Calculated band gap, electron affinity and ionisation energy of sheets that contain selenium

Using optB88-vdW in SIESTA, the band gap, electron affinity and ionisation energy were calculated for 9 sheets that contain selenium, and these values make up the table below. The geometries were not relaxed as part of these calculations, but had been relaxed beforehand with r2SCAN+D3(BJ).

```
crystal             form  band gap (eV)  electron affinity (eV)  ionisation energy (eV)
Bi2Se3      single layer          1.259                    4.50                    5.76
Mo2SeS3         2 layers          1.020                    4.18                    5.20
WMoSe3S         2 layers          1.258                    4.29                    5.54
Nb2SeS3Br4      3 layers          1.254                    4.39                    5.64
HfSeS       single layer          0.922                    5.22                    6.14
BiSbTe2Se       2 layers          0.556                    4.62                    5.17
MoSe2           3 layers          1.067                    4.17                    5.24
ZrHf3Se8        2 layers          0.616                    5.28                    5.90
AlSe        single layer          1.793                    3.43                    5.22
```

There is a tendency in the table for a larger band gap to go together with a smaller electron affinity, even if not every crystal fits it. Bi2Se3 does not follow this trend, however: its band gap is larger than that of Mo2SeS3 (1.259 eV against 1.020 eV), yet its electron affinity, 4.50 eV, is larger than the 4.18 eV of Mo2SeS3.